Calculations with PET-MAD-S 1.6 in UPET 0.3.1 gave the defect formation energy and maximum shift of a host atom listed here for 10 hydrogen interstitials in crystals that contain molybdenum.

| crystal | crystal structure | defect | defect formation energy (eV) | max. shift of a host atom (Å) |
|---|---|---|---|---|
| W3MoSi8 | C2/m | H interstitial, cell of 37 atoms | 1.38 | 0.17 |
| WMoN2 | P6_3/mmc | H interstitial, cell of 33 atoms | 1.67 | 0.12 |
| InMo6As | Pm-3 | H interstitial, cell of 33 atoms | 0.55 | 0.12 |
| TiPd2MoSi4 | P4/mmm | H interstitial, cell of 33 atoms | 0.98 | 0.33 |
| Mo6SnS8 | R-3 | H interstitial, cell of 31 atoms | 0.44 | 0.50 |
| TaWMoSi6 | Cm | H interstitial, cell of 28 atoms | 0.83 | 0.15 |
| Al7Mo | Pm-3 | H interstitial, cell of 33 atoms | 0.21 | 0.21 |
| NbMo2CN2 | P3m1 | H interstitial, cell of 25 atoms | 0.77 | 0.05 |
| MoN | P6_3mc | H interstitial, cell of 33 atoms | 2.08 | 0.14 |
| Zr2NbMoN4 | Pmm2 | H interstitial, cell of 33 atoms | 0.77 | 0.08 |

The values showed no evident connection between defect formation energy and maximum shift of a host atom.

We considered neutral defects only, and their energies refer to the pure elements as the source and sink of atoms.